Listed below are the maximum shift of a host atom, defect formation energy and outward shift of the neighbours of 9 point defects in crystals that contain potassium. The numbers come from calculations with SevenNet-0 as the method and SevenNet as the code.

```
crystal    crystal structure                                                               defect  max. shift of a host atom (Å)  defect formation energy (eV)  mean outward shift of neighbours (Å)
KLiTa2O6                  C2                           Ta vacancy (site 2 of 2), cell of 29 atoms                            0.6                          14.6                                 0.048
KCrS2                   R-3m                                         Cr vacancy, cell of 27 atoms                            0.2                           3.3                                 0.204
KLiTe                 P4/nmm  Te vacancy, −1% biaxial strain in the (001) plane, cell of 23 atoms                            0.4                           2.2                                 0.337
KNbO3                   P4mm                            O vacancy (6-fold site), cell of 29 atoms                            0.5                           4.1                                 0.492
K2TaNbO6               Fm-3m                                          K vacancy, cell of 39 atoms                            0.2                           3.2                                 0.017
RbKAl2F8                Cmmm                            F vacancy (site 3 of 3), cell of 23 atoms                            0.2                           5.4                                 0.208
KCl                rock salt                                          K vacancy, cell of 31 atoms                            0.2                          −0.6                                 0.158
K4I3Cl                 Pm-3m                   K vacancy (next to 2 Cl and 4 I), cell of 31 atoms                            0.4                           2.3                                 0.101
KBe2BO3F2                R32                                          B vacancy, cell of 35 atoms                            0.1                          10.9                                 0.023
```

- Sorting by defect formation energy does not put the outward shift of the neighbours values into any recognisable order.
- If only the 4 crystals that contain oxygen are taken, the mean defect formation energy is 8.2 eV. For the crystals that remain it is 2.5 eV.
- The highest defect formation energy in this set belongs to the Ta vacancy in KLiTa2O6 (14.6 eV) and the lowest to the K vacancy in KCl (−0.6 eV).